Listed here are Debye temperature, formation energy and shear modulus for 7 crystals that contain magnesium. The values were obtained from calculations with PBE in GPAW. The mean atomic mass is not a calculated result. It follows directly from the chemical formula.

```
crystal	elastic Debye temperature (K)	formation energy (eV/atom)	shear modulus (GPa)	mean atomic mass (u)
Mg8Si3Ge (Pm-3m)	525.6	-0.19	44.9	29
CaMgTi2P4 (P4/mmm)	496.3	-0.74	50.5	36
Mg7Ta (Fm-3m)	351.2	0.17	29.7	44
MgSe (zinc blende)	251.7	-1.26	16.2	52
YMg (CsCl type)	275.9	-0.11	21.6	57
Y2MgB6 (R-3m)	798.5	-0.40	130.1	30
MgAl (R-3m)	438.4	0.02	27.6	26
```

The Debye temperature ranges from 251.7 K for MgSe to 798.5 K for Y2MgB6. Where the shear modulus is higher, the Debye temperature is usually higher too. Not all crystals follow this pattern. For CaMgTi2P4, the shear modulus is 50.5 GPa and thus higher than the 44.9 GPa of Mg8Si3Ge, while the Debye temperature of CaMgTi2P4 (496.3 K) is lower than that of Mg8Si3Ge (525.6 K).